Listed below are the mean nearest-neighbour distance and ionisation energy of 9 films that contain magnesium. The values were calculated with Quantum ESPRESSO at the PBE level.

```
crystal           crystal structure                     film  mean nearest-neighbour distance (Å)  ionisation energy (eV)
MgGeO3(001)                    C2/c                    7.7 Å                               1.7968                     6.4
MgGeN2(100)                  Pna2_1                    5.6 Å                               1.8384                     4.9
MgZn3O4(010)                   Amm2                   11.9 Å                               1.9283                     5.9
MgTiN2(001)                    Pnma                   10.7 Å                               1.9627                     4.1
MgZn2CdO4(010)                   Cm                    8.4 Å                               1.9759                     5.8
Mg3ZnO4(11-20)                 R-3m                    4.5 Å                               2.0535                     4.3
SrMg2N2(11-20)                P-3m1                    5.5 Å                               2.2017                     3.3
MgS(10-10)                   P6_3mc                    3.5 Å                               2.2907                     4.7
CaMg2BiAs(11-20)                  –  10 Å, As at the surface                               2.7834                     3.9
```

With 2.7834 Å, the mean nearest-neighbour distance of CaMg2BiAs(11-20) is the largest in the set. The smallest mean nearest-neighbour distance, 1.7968 Å, is calculated for MgGeO3(001). A higher ionisation energy is generally accompanied by a smaller mean nearest-neighbour distance, although the trend is not strict. This tendency is not followed by MgS(10-10) and MgTiN2(001). Although the ionisation energy of MgS(10-10) is higher (4.7 eV against 4.1 eV), its mean nearest-neighbour distance of 2.2907 Å is larger than the 1.9627 Å of MgTiN2(001).